All 9 crystals of space group Fddd in the table were calculated in MACE with MACE-MPA-0, and the Poisson's ratio, mean nearest-neighbour distance, transverse speed of sound and longitudinal speed of sound given are the resulting values.

| crystal | Poisson's ratio | mean nearest-neighbour distance (Å) | transverse speed of sound (km/s) | longitudinal speed of sound (km/s) |
|---|---|---|---|---|
| Rb2Pd3Te4 | 0.355 | 2.919 | 1.01 | 2.123 |
| K2Pd3Te4 | 0.393 | 2.905 | 0.89 | 2.118 |
| In2Ru | 0.351 | 2.840 | 1.94 | 4.056 |
| LiAuTe | 0.376 | 2.697 | 1.02 | 2.287 |
| NbGe2 | 0.245 | 2.679 | 3.72 | 6.394 |
| HfSi2 | 0.249 | 2.650 | 3.28 | 5.677 |
| Ga2Ru | 0.289 | 2.581 | 2.94 | 5.397 |
| Al2Ru | 0.269 | 2.580 | 4.02 | 7.157 |
| SrMn2O4 | 0.313 | 2.021 | 2.79 | 5.339 |

A larger mean nearest-neighbour distance tends to go with a lower longitudinal speed of sound, although not in every case. One exception is NbGe2 against SrMn2O4: NbGe2 has the larger mean nearest-neighbour distance (2.679 Å against 2.021 Å), yet its longitudinal speed of sound is higher, at 6.394 km/s compared with 5.339 km/s. Replacing one element by the one below it in its group gives the series Al2Ru 2.580 Å, Ga2Ru 2.581 Å, In2Ru 2.840 Å, and the mean nearest-neighbour distance rises each time.